# Table of maximum atomic spin moment and density of states near the Fermi level across point defects in crystals that contain gallium

Using PBE in GPAW, we computed the maximum atomic spin moment and density of states near the Fermi level of 6 point defects in crystals that contain gallium. The table summarizes what came out.

\begin{tabular}{lrrrr}
\hline
crystal & crystal structure & defect & max. spin moment of an atom (μB) & DOS within 0.4 eV of the Fermi level (states/eV per atom) \\
\hline
Ga4FeAgSe8 & C2 & As-doped, cell of 28 atoms & 3.21 & 0.341 \\
GaRu3 & P6\_3/mmc & Sn-doped, cell of 24 atoms & 0.30 & 1.338 \\
MnGa2S4 & – & Fe-doped, sheet, cell of 28 atoms & 3.78 & 0.386 \\
YGa5Co & P4/mmm & Co-on-Ga antisite (12-fold site), cell of 28 atoms & 1.15 & 0.418 \\
MnGa4 & Im-3m & Mg-doped, cell of 30 atoms & 1.06 & 0.419 \\
Mn2Al2GaGe & P4mm & Mn vacancy, cell of 23 atoms & 2.22 & 0.467 \\
\hline
\end{tabular}

The highest density of states near the Fermi level in the table belongs to Sn-doped GaRu3, and the lowest density of states near the Fermi level belongs to As-doped Ga4FeAgSe8. The table shows an inverse tendency between maximum atomic spin moment and density of states near the Fermi level. A larger maximum atomic spin moment mostly comes with a lower density of states near the Fermi level. Fe-doped MnGa2S4 and As-doped Ga4FeAgSe8 go against this tendency. The maximum atomic spin moment of Fe-doped MnGa2S4 (3.78 μB) is larger than that of As-doped Ga4FeAgSe8 (3.21 μB), yet its density of states near the Fermi level (0.386 states/eV per atom) is higher than the density of states near the Fermi level of As-doped Ga4FeAgSe8 (0.341 states/eV per atom).